# Mean nearest-neighbour distance, minimum optical phonon frequency and formation energy of crystals that contain germanium

The table lists mean nearest-neighbour distance, minimum optical phonon frequency and formation energy for 7 crystals that contain germanium. All values were calculated with SevenNet-0 in SevenNet.

| crystal | structure | mean nearest-neighbour distance (Å) | min. optical phonon at Γ (cm⁻¹) | formation energy (eV/atom) |
|---|---|---|---|---|
| GeC2O6 | C222 | 1.4237 | -223.68 | -1.03 |
| CuGeSN | P6_3mc | 1.8513 | -116.44 | 0.59 |
| HfNb2GeO8 | Cm | 1.9222 | -86.87 | -2.52 |
| HfNiGe2 | Pmn2_1 | 2.4939 | 11.76 | -0.44 |
| SrGe2O5 | P-1 | 1.8853 | 63.47 | -2.09 |
| Ni8Si7Ge | Pm | 2.2991 | 72.77 | -0.49 |
| MgGeP2 | I-42d | 2.4093 | 103.36 | -0.33 |

In most cases, the mean nearest-neighbour distance is larger when the minimum optical phonon frequency is higher. This is a tendency, not a law. One exception is Ni8Si7Ge compared with HfNiGe2. The minimum optical phonon frequency of Ni8Si7Ge is higher (72.77 cm⁻¹ against 11.76 cm⁻¹). Its mean nearest-neighbour distance, 2.2991 Å, is still smaller than the 2.4939 Å of HfNiGe2. Of all the crystals here, HfNiGe2 has the largest mean nearest-neighbour distance. Its value is 2.4939 Å. The smallest mean nearest-neighbour distance is that of GeC2O6, 1.4237 Å. A minus sign marks an imaginary phonon frequency in this table. Such a mode shows that the structure is not stable in this form.